# Films that contain yttrium: work function and surface energy

We report here the work function and surface energy of 7 films that contain yttrium, each calculated with PBE in the unnamed code.

\begin{tabular}{lrrrr}
\hline
crystal & crystal structure & film & work function (eV) & surface energy (J/m²) \\
\hline
LaY(11-20) & P3m1 & 3.7 Å & 2.8 & 0.97 \\
Ba2YCu3O6(101) & P4/mmm & 7.4 Å & 4.1 & 0.78 \\
YNi2Ge2(100) & I4/mmm & 8.1 Å & 4.2 & 1.45 \\
YPtSb(110) & half-Heusler & 9.2 Å & 3.6 & 1.11 \\
Y2BiO2(100) & I4/mmm & 3.9 Å & 4.6 & 0.79 \\
NaY2ScS4(010) & C2/m & 5.8 Å & 2.7 & 0.95 \\
YScInN3(100) & Imm2 & 8.4 Å & 3.8 & 2.10 \\
\hline
\end{tabular}

In the present data, surface energy and work function vary largely independently of each other. Of all entries, Y2BiO2(100) has the largest work function (4.6 eV) and NaY2ScS4(010) the smallest (2.7 eV).